## Table: longitudinal speed of sound and Debye temperature for crystals that contain antimony

For 8 crystals that contain antimony, the longitudinal speed of sound and Debye temperature were computed with SevenNet-l3i5 in SevenNet. The table shows them.

| crystal | longitudinal speed of sound (km/s) | elastic Debye temperature (K) |
|---|---|---|
| Li6SbAsO8 (P2) | 6.5 | 593.3 |
| Sb3N5 (Cmcm) | 6.1 | 448.5 |
| Fe3Sb (Cu3Au type) | 4.6 | 288.9 |
| In7SbAs2P4 (Cm) | 4.1 | 248.9 |
| Al2GaIn5Sb5P3 (Pm) | 3.9 | 217.3 |
| Ga2In2Sb3P (R3m) | 3.4 | 198.7 |
| GaCdSbSe (R3m) | 3.3 | 185.7 |
| BaNa4SrCd2Sb4 (Pm) | 2.7 | 127.3 |

The order by longitudinal speed of sound and the order by Debye temperature are identical, without exception. Of the crystals in the table, Li6SbAsO8 has the highest Debye temperature, 593.3 K, and BaNa4SrCd2Sb4 the lowest Debye temperature, 127.3 K.